We calculated the degree of spin polarisation near the Fermi level, maximum atomic spin moment and formation energy for 6 crystals that contain lutetium and collected the results in the table below. The method was PBEsol, and the program was VASP.

```
crystal        structure  degree of spin polarisation (%)  max. spin moment of an atom (μB)  formation energy (eV/atom)
Lu3Mn3Ga2Si          P-6                               45                              2.54                     -0.3736
LaLuFe2O6            R32                               67                              2.54                     -2.4314
LuInCo2             Pmma                               56                              1.32                     -0.2644
Lu2TiAlO6           I4/m                               91                              0.68                     -3.1881
LuScNiO4            I4mm                               52                              0.44                     -2.5164
LuMn2        cubic Laves                               33                              0.28                     -0.0111
```

The highest formation energy in the table belonged to LuMn2, with -0.0111 eV/atom, and the lowest to Lu2TiAlO6, with -3.1881 eV/atom. As a rule, a higher formation energy went along with a lower degree of spin polarisation near the Fermi level in this table. The rule was a tendency, and it had exceptions.

The trend did not hold for every pair. LaLuFe2O6 had the higher formation energy (-2.4314 eV/atom against -2.5164 eV/atom), yet its degree of spin polarisation near the Fermi level (67 %) was higher than that of LuScNiO4 (52 %). The mean formation energy was -2.7120 eV/atom for the 3 crystals that contain oxygen and -0.2164 eV/atom for all the others.